The table below lists the density of states near the Fermi level, work function and mean nearest-neighbour distance of 8 films that contain magnesium. I calculated all values with PBEsol in VASP 6.6.1.

```
crystal        crystal structure                     film  DOS within 0.2 eV of the Fermi level (states/eV per atom)  work function (eV)  mean nearest-neighbour distance (Å)
MgAlPd2(110)                   –   9 Å, Mg at the surface                                                        0.3                4.13                                2.558
Mg2Zn(001)                     –  14 Å, Mg at the surface                                                        0.4                3.45                                2.764
Mg2AgSn2(001)           I4_1/amd                   15.7 Å                                                        0.4                4.04                                2.800
Li2MgTl(110)             Heusler                    9.4 Å                                                        0.4                3.55                                2.946
MgNi(110)              CsCl type                   12.8 Å                                                        0.5                3.98                                2.568
MgCu2O3(100)                Pmmn                    6.0 Å                                                        0.8                4.48                                1.879
MgIr2Si(110)             Heusler                    4.2 Å                                                        0.8                4.45                                2.527
MgZr(11-20)                 R-3m                   10.6 Å                                                        1.0                3.48                                2.959
```

I see a general tendency for the mean nearest-neighbour distance to be smaller when the work function is larger. It is a tendency, not a law. The tendency does not hold for Li2MgTl(110) compared with Mg2Zn(001). Although the work function of Li2MgTl(110) is larger (3.55 eV against 3.45 eV), its mean nearest-neighbour distance, 2.946 Å, is larger than the 2.764 Å of Mg2Zn(001).

I find MgCu2O3(100) and MgIr2Si(110) close in work function (4.48 eV and 4.45 eV) but well apart in mean nearest-neighbour distance (1.879 Å and 2.527 Å). Of all the crystals in the table, MgCu2O3(100) has the largest work function, 4.48 eV. The smallest work function, 3.45 eV, belongs to Mg2Zn(001).